The table below lists the Fermi velocity and volume per atom of 6 crystals of two elements, all calculated with revPBE in the unnamed code.

| crystal | mean Fermi velocity (×10⁵ m/s) | volume per atom (Å³) |
|---|---|---|
| TiN (rock salt) | 6.9 | 9.7 |
| CoSi2 (fluorite) | 7.3 | 13.0 |
| ZrIr3 (Cu3Au type) | 4.9 | 15.9 |
| SiSn (NiAs type) | 9.6 | 23.3 |
| InSn (CsCl type) | 12.5 | 28.6 |
| InTe (rock salt) | 8.8 | 32.0 |

There is a tendency, rather than a strict rule, for a higher Fermi velocity to accompany a larger volume per atom. The trend does not hold for TiN and ZrIr3. Although the Fermi velocity of TiN is higher (6.9 ×10⁵ m/s against 4.9 ×10⁵ m/s), its volume per atom of 9.7 Å³ is smaller than the 15.9 Å³ of ZrIr3. The highest Fermi velocity in the table belongs to InSn, at 12.5 ×10⁵ m/s, and the lowest to ZrIr3, at 4.9 ×10⁵ m/s.